The table below lists the mean nearest-neighbour distance, ionisation energy and electron affinity of 15 films that contain oxygen. All values were calculated with PBEsol in VASP 6.6.1.

| crystal | crystal structure | film | mean nearest-neighbour distance (Å) | ionisation energy (eV) | electron affinity (eV) |
|---|---|---|---|---|---|
| BaO(110) | rock salt | 9.8 Å | 2.614 | 2.66 | 1.22 |
| La2SeO2(11-20) | P-3m1 | 8.1 Å | 2.433 | 4.16 | 1.99 |
| HfTeO(11-20) | P3m1 | 8.8 Å | 2.231 | 5.55 | 4.48 |
| LaYO3(010) | – | 8 Å, La at the surface | 2.212 | 4.29 | 1.33 |
| HfZnO3(11-20) | R3c | 7.9 Å | 1.965 | 6.47 | 3.55 |
| MgO(10-10) | wurtzite | 11.4 Å | 1.934 | 5.47 | 2.60 |
| MgZnO2(11-20) | P-6m2 | 3.5 Å | 1.934 | 4.87 | 3.31 |
| NbGaO4(010) | Cmmm | 6.7 Å | 1.924 | 7.28 | 4.39 |
| GaAgO2(11-20) | R-3m | 4.5 Å | 1.916 | 5.34 | 4.43 |
| Li2TiO3(010) | C2/c | 4.3 Å | 1.903 | 6.09 | 3.85 |
| GaInO3(001) | C2/m | 11.8 Å | 1.896 | 6.56 | 5.98 |
| KBrO3(11-20) | R3m | 11.9 Å | 1.894 | 6.57 | 2.67 |
| BaO2(001) | I4/mmm | 6.9 Å | 1.870 | 4.38 | 2.12 |
| Li2TaNbO6(11-20) | R-3 | 5.2 Å | 1.868 | 6.92 | 3.58 |
| AlGaO3(11-20) | R3c | 9.8 Å | 1.857 | 7.11 | 4.84 |

Of all the crystals in the table, BaO(110) had the largest mean nearest-neighbour distance (2.614 Å), and AlGaO3(11-20) had the smallest mean nearest-neighbour distance (1.857 Å). Crystals with a larger mean nearest-neighbour distance tended to have a lower ionisation energy. This did not hold for HfZnO3(11-20) and BaO2(001). The mean nearest-neighbour distance of HfZnO3(11-20) was larger, 1.965 Å against 1.870 Å, yet its ionisation energy was higher, 6.47 eV against 4.38 eV. HfTeO(11-20) and MgZnO2(11-20) likewise went against the tendency. In our results HfTeO(11-20) showed the larger mean nearest-neighbour distance (2.231 Å versus 1.934 Å) together with a higher ionisation energy (5.55 eV versus 4.87 eV). For NbGaO4(010) and GaAgO2(11-20), the mean nearest-neighbour distance was nearly equal, 1.924 Å against 1.916 Å, yet the ionisation energy differed clearly, 7.28 eV against 5.34 eV.